The following table gives the electron affinity, minimum direct gap and ionisation energy of 12 films that contain phosphorus, as calculated with PBE0@PBE in GPAW 26.7.0. Before these calculations, the structures were relaxed with PBE.

```json
[
  {"crystal": "BaMg2P2(11-20)", "crystal structure": "P-3m1", "film": "13.2 Å", "electron affinity (eV)": 2.096, "minimum direct gap (eV)": 2.914, "ionisation energy (eV)": 4.869},
  {"crystal": "AlGa2As2P(11-20)", "crystal structure": "P3m1", "film": "4.0 Å", "electron affinity (eV)": 3.030, "minimum direct gap (eV)": 3.288, "ionisation energy (eV)": 6.258},
  {"crystal": "Al3PN2(110)", "crystal structure": "Cmc2_1", "film": "5.0 Å", "electron affinity (eV)": 3.311, "minimum direct gap (eV)": 3.640, "ionisation energy (eV)": 6.839},
  {"crystal": "Al3BP4(010)", "crystal structure": "Cm", "film": "7.4 Å", "electron affinity (eV)": 3.331, "minimum direct gap (eV)": 3.045, "ionisation energy (eV)": 6.363},
  {"crystal": "AgPS3(110)", "crystal structure": "C2/m", "film": "22.6 Å", "electron affinity (eV)": 3.530, "minimum direct gap (eV)": 3.465, "ionisation energy (eV)": 6.833},
  {"crystal": "Mg2PBr(11-20)", "crystal structure": "R3m", "film": "12.7 Å", "electron affinity (eV)": 3.571, "minimum direct gap (eV)": 2.414, "ionisation energy (eV)": 5.965},
  {"crystal": "GaP(11-20)", "crystal structure": "R-3m", "film": "7.8 Å", "electron affinity (eV)": 3.591, "minimum direct gap (eV)": 2.293, "ionisation energy (eV)": 5.847},
  {"crystal": "LiPS3(110)", "crystal structure": "C2/m", "film": "22.5 Å", "electron affinity (eV)": 3.719, "minimum direct gap (eV)": 3.893, "ionisation energy (eV)": 7.490},
  {"crystal": "GaInAsP(11-20)", "crystal structure": "P3m1", "film": "6.2 Å", "electron affinity (eV)": 3.796, "minimum direct gap (eV)": 2.637, "ionisation energy (eV)": 6.117},
  {"crystal": "AlP(110)", "crystal structure": "zinc blende", "film": "11.7 Å", "electron affinity (eV)": 3.921, "minimum direct gap (eV)": 3.137, "ionisation energy (eV)": 6.549},
  {"crystal": "AlGa2P2N(010)", "crystal structure": "Cm", "film": "5.5 Å", "electron affinity (eV)": 4.026, "minimum direct gap (eV)": 2.445, "ionisation energy (eV)": 6.350},
  {"crystal": "Al3Ga2As2P3(100)", "crystal structure": "Imm2", "film": "5.9 Å", "electron affinity (eV)": 4.535, "minimum direct gap (eV)": 1.927, "ionisation energy (eV)": 6.237}
]
```

The minimum direct gap was largest for LiPS3(110), at 3.893 eV, and smallest for Al3Ga2As2P3(100), at 1.927 eV. Crystals with a higher ionisation energy generally also had a larger minimum direct gap. An exception to this tendency was Al3Ga2As2P3(100): its ionisation energy was higher than that of BaMg2P2(11-20) (6.237 eV against 4.869 eV), yet its minimum direct gap was smaller (1.927 eV against 2.914 eV). For AlGa2As2P(11-20) and AlGa2P2N(010), the ionisation energy nearly coincided (6.258 eV against 6.350 eV), but the minimum direct gap did not (3.288 eV against 2.445 eV).